Listed below are 8 crystals that contain tin together with their bulk modulus, volume per atom, shear modulus and longitudinal speed of sound. These values were obtained from calculations with MACE-MPA-0 performed in MACE 0.3.16.

| crystal | structure | bulk modulus (GPa) | volume per atom (Å³) | shear modulus (GPa) | longitudinal speed of sound (km/s) |
|---|---|---|---|---|---|
| HfSi2Ge4SnO16 | C2/m | 214.7 | 9.96 | 127 | 7.834 |
| Ge3Sn3N8 | R-3m | 180.3 | 11.82 | 102 | 6.778 |
| Zr2GeSnO8 | Cmm2 | 182.4 | 12.22 | 88 | 7.261 |
| Ba2Sr2Si5Sn3 | Cm | 44.8 | 28.22 | 22 | 4.002 |
| Li2ZnSnS4 | I-42m | 40.5 | 21.66 | 20 | 4.646 |
| AgAu3Sn4 | Pmma | 66.2 | 23.91 | 13 | 2.869 |
| MoSnSe4 | Imma | 25.9 | 25.98 | 13 | 2.759 |
| SiSn2Pb | P2_1/m | 34.6 | 33.04 | 9 | 2.803 |

In most cases, a larger volume per atom was accompanied by a lower longitudinal speed of sound. An exception to this tendency was Zr2GeSnO8: its volume per atom was larger than that of Ge3Sn3N8 (12.22 Å³ against 11.82 Å³), yet its longitudinal speed of sound was higher (7.261 km/s against 6.778 km/s). Of the crystals in the table, SiSn2Pb had the largest volume per atom, at 33.04 Å³, and HfSi2Ge4SnO16 the smallest, at 9.96 Å³.